This page gives calculated outward shift of the neighbours, defect formation energy and maximum shift of a host atom for 14 indium vacancies. The calculations were done in VASP at the PBE level.

```
crystal     crystal structure                                                                                defect  mean outward shift of neighbours (Å)  defect formation energy (eV)  max. shift of a host atom (Å)
AlGaIn2O6               P-6m2                                                          In vacancy, cell of 29 atoms                                 0.247                         8.341                            0.3
ScIn3O6                    R3                                            In vacancy (site 1 of 3), cell of 29 atoms                                 0.250                         8.240                            0.3
GaIn5N6                  P3m1                                            In vacancy (site 2 of 5), cell of 35 atoms                                 0.235                         6.021                            0.3
YAlIn2N4                 P3m1  In vacancy (site 2 of 2), +1.5% biaxial strain in the (0001) plane, cell of 31 atoms                                 0.255                         5.716                            0.4
Al2InN3                    Cm                                            In vacancy (site 1 of 2), cell of 35 atoms                                 0.071                         5.446                            0.1
Ga3In5N8                  P-4                                            In vacancy (site 4 of 4), cell of 31 atoms                                 0.169                         5.429                            0.2
Al3GaIn2N6               P3m1                                            In vacancy (site 2 of 2), cell of 35 atoms                                 0.037                         5.106                            0.2
AlInCu2O4                Pnnm                                                          In vacancy, cell of 31 atoms                                 0.094                         5.101                            0.1
Al2GaInP4               P-42m                                                          In vacancy, cell of 31 atoms                                −0.152                         4.153                            0.2
In2AsP                  P-4m2                                                          In vacancy, cell of 31 atoms                                −0.190                         3.732                            0.3
GaInCu2S4                 I-4                                                          In vacancy, cell of 31 atoms                                −0.113                         2.584                            0.2
GaIn4Sb5                  I-4                                                          In vacancy, cell of 29 atoms                                −0.368                         2.424                            0.5
GaIn3Pt2                P-4m2                                            In vacancy (site 2 of 3), cell of 23 atoms                                 0.067                         1.353                            0.1
In2Au                  P4/nmm                                 In vacancy (next to 1 Au and 12 In), cell of 23 atoms                                −0.049                         0.342                            0.1
```

The In vacancy in AlGaIn2O6 comes out with the highest defect formation energy, at 8.341 eV, while the In vacancy in In2Au has the lowest defect formation energy, at 0.342 eV. On the whole, the outward shift of the neighbours and the defect formation energy go up together: a larger outward shift of the neighbours tends to come with a higher defect formation energy.

The trend breaks for the In vacancy in GaIn3Pt2 and the In vacancy in Al2GaInP4. The In vacancy in GaIn3Pt2 has an outward shift of the neighbours of 0.067 Å and the In vacancy in Al2GaInP4 one of −0.152 Å, yet the defect formation energy is 1.353 eV for the In vacancy in GaIn3Pt2 and 4.153 eV for the In vacancy in Al2GaInP4, so lower for the In vacancy in GaIn3Pt2. Averaged over the 3 crystals that contain oxygen, the defect formation energy is 7.227 eV. For the rest it is 3.846 eV.

Defects are treated as neutral throughout, and their energies are for atoms exchanged with the pure elements.